# Crystals that contain lead and their mean nearest-neighbour distance, elastic constant C33 and density

The following table contains calculated mean nearest-neighbour distance, elastic constant C33 and density for 9 crystals that contain lead. All calculations used SevenNet-l3i5+D3(BJ) and were run in SevenNet 0.13.0. These results do not establish that every crystal considered can be produced, and a number of them remain purely hypothetical.

| crystal | structure | mean nearest-neighbour distance (Å) | C33 (GPa) | density (g/cm³) |
|---|---|---|---|---|
| Ba2ZrPbO6 | P4/mmm | 2.30 | 248.2 | 7.110 |
| SnPbBr6 | P312 | 2.70 | 19.5 | 4.816 |
| TiSnPb2O6 | P4mm | 2.07 | 124.3 | 8.392 |
| ZrHfPb2O6 | R3m | 2.13 | 186.8 | 8.838 |
| Si5PbC6 | P3m1 | 1.91 | 375.0 | 5.089 |
| TiSnPb2O6 | P4/mmm | 2.14 | 289.8 | 8.627 |
| MgSn2PbO4 | I4mm | 2.10 | 31.5 | 6.127 |
| Pb2I3Br | P3m1 | 3.18 | 15.9 | 5.997 |
| CaPb2I6 | P3m1 | 3.20 | 17.4 | 5.460 |

The mean nearest-neighbour distance and the elastic constant C33 are inversely correlated in this set: a larger mean nearest-neighbour distance is mostly accompanied by a lower elastic constant C33. A comparison of Ba2ZrPbO6 and MgSn2PbO4 runs against this tendency. Ba2ZrPbO6 has the larger mean nearest-neighbour distance of the two (2.30 Å against 2.10 Å), while its elastic constant C33 (248.2 GPa) is higher than that of MgSn2PbO4 (31.5 GPa). TiSnPb2O6 (P4/mmm) (2.14 Å) and MgSn2PbO4 (2.10 Å) differ little in mean nearest-neighbour distance. Their elastic constants C33, 289.8 GPa and 31.5 GPa, are however clearly distinct.